Outward shift of the neighbours, maximum shift of a host atom and defect formation energy of aluminium vacancies

Below are the outward shift of the neighbours, maximum shift of a host atom and defect formation energy of 9 aluminium vacancies. The values come from SevenNet-0 calculations done in SevenNet 0.13.0, not from measurement.

```
crystal      crystal structure                                                defect  mean outward shift of neighbours (Å)  max. shift of a host atom (Å)  defect formation energy (eV)
ScAlN2                  Pna2_1                          Al vacancy, cell of 31 atoms                                   0.3                           0.34                           8.5
AlGaO3                      Cm            Al vacancy (4-fold site), cell of 29 atoms                                   0.2                           0.27                          12.0
ScAl3O6                     R3            Al vacancy (site 1 of 3), cell of 39 atoms                                   0.2                           0.26                          11.3
LaAlO3                  I4/mcm                          Al vacancy, cell of 39 atoms                                   0.1                           0.13                          11.2
HfAl3                   I4/mmm            Al vacancy (site 1 of 3), cell of 31 atoms                                   0.0                           0.05                           1.5
AlAg                    P4/mmm  Al vacancy (next to 4 Ag and 8 Al), cell of 23 atoms                                   0.0                           0.04                           0.4
Al5Cu3                    Pmm2            Al vacancy (site 2 of 4), cell of 31 atoms                                  -0.1                           0.61                          -0.2
Al2SbAs                  P-4m2                          Al vacancy, cell of 31 atoms                                  -0.2                           0.35                           1.4
Al10Sb5As4P                 P1           Al vacancy (site 4 of 10), cell of 39 atoms                                  -0.2                           0.36                           1.5
```

Splitting the table helps here: 3 crystals contain oxygen, with a mean outward shift of the neighbours of 0.2 Å, while the other crystals average 0.0 Å. As a rule, the defect formation energy tends to be higher where the outward shift of the neighbours is larger. An example that does not fit is the Al vacancy in AlAg, whose outward shift of the neighbours (0.0 Å) is larger than that of the Al vacancy in Al10Sb5As4P (-0.2 Å), although its defect formation energy (0.4 eV) is lower than that of the Al vacancy in Al10Sb5As4P (1.5 eV). Only neutral defects are considered, and any atom added or removed is exchanged with its pure element.